### A table of mean nearest-neighbour distance and band gap for sheets that contain hafnium

For each of 9 sheets that contain hafnium, the table shows the mean nearest-neighbour distance and band gap. These are calculated values (PBE, CP2K 2026.2).

| crystal | mean nearest-neighbour distance (Å) | band gap (eV) |
|---|---|---|
| Hf2Sn2Se5S3 | 2.6232 | 0.000 |
| HfBiCl | 2.8000 | 0.000 |
| Hf2Sn2Te3Se4S | 2.7212 | 0.000 |
| HfWTe4 | 2.8050 | 0.000 |
| ZrHf2TeSe3S2 | 2.6270 | 0.218 |
| Zr2Hf2TeSe3S4 | 2.6091 | 0.363 |
| HfSe3 | 2.5577 | 0.395 |
| HfRe2Se3S3 | 2.4564 | 0.488 |
| HfSnN2Cl2 | 2.3302 | 1.306 |

The band gap mostly goes down as the mean nearest-neighbour distance goes up. ZrHf2TeSe3S2 and Hf2Sn2Se5S3 go against this. ZrHf2TeSe3S2 has the larger mean nearest-neighbour distance (2.6270 Å against 2.6232 Å), yet its band gap is larger (0.218 eV against 0.000 eV).